**Minimum optical phonon frequency, formation energy and maximum zone-centre phonon frequency without LO shift in crystals that contain lead**

The following table contains the minimum optical phonon frequency, formation energy and maximum zone-centre phonon frequency without LO shift of 9 crystals that contain lead. None of the values are measured. They were obtained from calculations with r2SCAN in VASP. The mean atomic mass is not a result of the calculations. It follows directly from the chemical formula.

| crystal | structure | min. optical phonon at Γ (cm⁻¹) | formation energy (eV/atom) | mean atomic mass (u) | max. phonon at Γ, no LO shift (cm⁻¹) |
|---|---|---|---|---|---|
| WPb2 | P6_222 | 37.9 | 1.102 | 199 | 154 |
| RhPb | P6/mmm | −82.4 | −0.143 | 155 | 218 |
| Sn2PbTe3 | P-3m1 | −33.5 | −0.344 | 138 | 131 |
| MgBePb2As4 | I-4 | 52.5 | −0.181 | 93 | 489 |
| BaPbO3 | Imma | 64.5 | −1.956 | 79 | 614 |
| ScTaPb2O6 | P4/mmm | −145.2 | −2.582 | 74 | 768 |
| Ca6PbBiN2 | Fm-3m | 72.3 | −1.072 | 68 | 396 |
| Si5PbC6 | P31m | 163.9 | −0.013 | 35 | 895 |
| Si7PbC8 | F-43m | 137.3 | −0.028 | 31 | 827 |

The maximum zone-centre phonon frequency without LO shift and the mean atomic mass tend to move in opposite directions: most crystals with a higher maximum zone-centre phonon frequency without LO shift have a lower mean atomic mass. Not every pair follows this rule. With 614 cm⁻¹ against 396 cm⁻¹, BaPbO3 has a higher maximum zone-centre phonon frequency without LO shift than Ca6PbBiN2, but its mean atomic mass is higher: 79 u compared with 68 u. The maximum zone-centre phonon frequency without LO shift ranges from 131 cm⁻¹ for Sn2PbTe3 to 895 cm⁻¹ for Si5PbC6.

Imaginary phonon frequencies are listed in the table as negative numbers. Where such a value appears, the structure is not stable in the form given.